Density and volume per atom of crystals of space group P6/mmm

Using RPBE as implemented in VASP 6.6.1, we computed the density and volume per atom of 11 crystals of space group P6/mmm, and the table shows them side by side. No calculation is behind the mean atomic mass. The formula of each crystal determines it.

| crystal | density (g/cm³) | volume per atom (Å³) | mean atomic mass (u) |
|---|---|---|---|
| Cs | 1.67 | 132.6 | 132.9 |
| C | 2.12 | 9.4 | 12.0 |
| B | 2.64 | 6.8 | 10.8 |
| YSi2 | 4.09 | 19.6 | 48.4 |
| TiB2 | 4.41 | 8.7 | 23.2 |
| Se | 5.93 | 22.1 | 79.0 |
| ZrB2 | 5.98 | 10.4 | 37.6 |
| Sb | 7.17 | 28.2 | 121.8 |
| Cd | 7.33 | 25.5 | 112.4 |
| CeRh3B2 | 9.51 | 13.7 | 78.4 |
| HfB2 | 10.97 | 10.1 | 66.7 |

Sorting the table by mean atomic mass reveals a broad trend: crystals with a higher mean atomic mass mostly have a larger volume per atom too. The rule does not hold for every pair. TiB2 has a higher mean atomic mass than C (23.2 u against 12.0 u), yet a smaller volume per atom (8.7 Å³ against 9.4 Å³). No simple trend in volume per atom appears down the group: TiB2 8.7 Å³, ZrB2 10.4 Å³, HfB2 10.1 Å³.